Below are 6 point defects in crystals that contain hafnium. For each, the table gives maximum atomic spin moment, change in volume per atom, gap between filled and empty levels and distance to the site's neighbours as calculated with PBE+D3(BJ) in the unnamed plane-wave code.

```
crystal     crystal structure                                           defect  max. spin moment of an atom (μB)  change in volume (%)  gap between filled and empty levels (eV)  mean distance to neighbours (Å)
HfNCl                    R-3m  25% O, +1.6% biaxial strain in the (0001) plane                               0.4                -5.690                                      0.00                             2.43
ZrHf3Se3S5                 Cm                        V-doped, cell of 24 atoms                               1.1                -2.706                                      0.00                             2.47
ZrHfS4                  P-3m1                       Nb-doped, cell of 54 atoms                               0.3                -1.043                                      0.00                             2.48
HfTiCl8                    P2                       Se-doped, cell of 30 atoms                               0.5                 0.143                                      0.75                             2.66
ZrHfBr8                    P2                       Se-doped, cell of 40 atoms                               0.5                -0.115                                      0.40                             2.51
HfSnS4                  P-3m1                        V-doped, cell of 24 atoms                               0.9                -2.995                                      0.00                             2.41
```

- No clear trend connects maximum atomic spin moment with distance to the site's neighbours for these crystals.
- The maximum atomic spin moment of V-doped ZrHf3Se3S5 is 1.1 μB, the largest here. The maximum atomic spin moment of Nb-doped ZrHfS4 is 0.3 μB, the smallest here.
- The mean maximum atomic spin moment is 0.8 μB over the 3 crystals that contain sulfur. Over the others it is 0.5 μB.